For 9 crystals with the zinc-blende structure, the band gaps were calculated with LDA (VWN), using FLEUR, and are collected in the table that follows. It should be mentioned that the crystal structures had been relaxed with PBE before these values were calculated. It should be kept in mind that the mean atomic mass follows from the formula alone and is not a computed result.

```
crystal  band gap (eV)  mean atomic mass (u)
SiC               1.33                  20.0
BeS               2.93                  20.5
GaN               1.56                  41.9
BeSe              2.52                  44.0
GaP               1.36                  50.3
InAs              0.00                  94.9
GeSn              0.00                  95.7
ZnTe              0.84                  96.5
GeSb              0.00                  97.2
```

The mean atomic mass and the band gap tend to move in opposite directions: where the mean atomic mass is higher, the band gap is mostly smaller. Consider, as a counterexample, BeSe and SiC. The mean atomic mass is 44.0 u for BeSe and 20.0 u for SiC, whereas the band gap is 2.52 eV and 1.33 eV, so the band gap of BeSe is larger despite its higher mean atomic mass.